Crystals of space group Fm-3m: transverse speed of sound, band gap and volume per atom

Below are calculated values of the transverse speed of sound, band gap and volume per atom for 14 crystals of space group Fm-3m. The method throughout was PBEsol, run in Quantum ESPRESSO 7.5.

```
crystal,transverse speed of sound (km/s),band gap (eV),volume per atom (Å³)
SrGe2PbO6,3.86,0.0,11.2
VCr3,3.80,0.0,11.5
Cr3W,3.38,0.0,12.4
Ti6AlInC2,4.51,0.0,14.5
CuAu7,1.25,0.0,16.4
Li3Sb,2.83,0.7,17.0
RbKCd2F6,2.26,2.9,17.1
KW3,2.02,0.0,17.2
RbW3,1.82,0.0,17.8
Cs2SiF6,1.34,7.2,19.2
Cs2GeF6,1.26,6.3,19.9
Cs2SnF6,1.15,5.7,21.2
Cs2NaAlCl6,2.03,4.1,26.6
Cs2NaInCl6,1.83,3.1,28.9
```

By and large, the volume per atom falls as the transverse speed of sound rises. Crystals whose transverse speed of sound is higher tend to have a volume per atom that is smaller. It does not hold for Cs2NaAlCl6 against CuAu7: transverse speed of sound 2.03 km/s against 1.25 km/s, but volume per atom 26.6 Å³ against 16.4 Å³, so the volume per atom of Cs2NaAlCl6 is larger. Although the transverse speed of sound of RbW3 (1.82 km/s) is close to that of Cs2NaInCl6 (1.83 km/s), the volume per atom is quite different, 17.8 Å³ for RbW3 and 28.9 Å³ for Cs2NaInCl6.